**Computed density and mean nearest-neighbour distance across crystals of space group R3m that contain oxygen**

For 16 crystals of space group R3m that contain oxygen we calculated the density and mean nearest-neighbour distance with CHGNet 0.3.0 in the chgnet package, and the results are in the table below. Unlike the other columns, the mean atomic mass needs no calculation beyond the formula.

\begin{tabular}{lrrr}
\hline
crystal & mean atomic mass (u) & density (g/cm³) & mean nearest-neighbour distance (Å) \\
\hline
CaBi2O4 & 74.6 & 7.03 & 2.309 \\
MgCd2HgO4 & 64.2 & 6.55 & 2.149 \\
CoBiO3 & 63.2 & 8.91 & 2.003 \\
MnBiO3 & 62.4 & 7.96 & 2.038 \\
LaSbO3 & 61.7 & 4.77 & 2.053 \\
ScBiO3 & 60.4 & 6.58 & 2.071 \\
AlBiO3 & 56.8 & 8.34 & 1.965 \\
GaInCdO4 & 51.6 & 6.41 & 2.069 \\
MgZnCd2O4 & 47.3 & 5.35 & 2.052 \\
BaTiO3 & 46.6 & 5.71 & 2.057 \\
InGaZnO4 & 44.8 & 6.12 & 2.014 \\
CaSnO3 & 41.4 & 5.01 & 2.103 \\
SrTiO3 & 36.7 & 4.93 & 2.064 \\
KNbO3 & 36.0 & 4.36 & 2.084 \\
ScZnGaO4 & 34.9 & 4.96 & 1.991 \\
LiMnO2 & 23.5 & 3.94 & 2.076 \\
\hline
\end{tabular}

Of all crystals in the table, CoBiO3 has the highest density (8.91 g/cm³) and LiMnO2 the lowest density (3.94 g/cm³). On the whole, the density and the mean atomic mass go up together: a higher density tends to come with a higher mean atomic mass.

InGaZnO4 and LaSbO3 do not follow this. The density of InGaZnO4 is higher (6.12 g/cm³ versus 4.77 g/cm³), but its mean atomic mass of 44.8 u is lower than the 61.7 u of LaSbO3. The volume per atom explains this one. It is 21.48 Å³ for LaSbO3 and 12.17 Å³ for InGaZnO4, and that difference outweighs the heavier atoms of LaSbO3, so LaSbO3 ends up less dense. The mean density is 7.76 g/cm³ for the 5 crystals that contain bismuth and 5.28 g/cm³ for all other crystals in the table.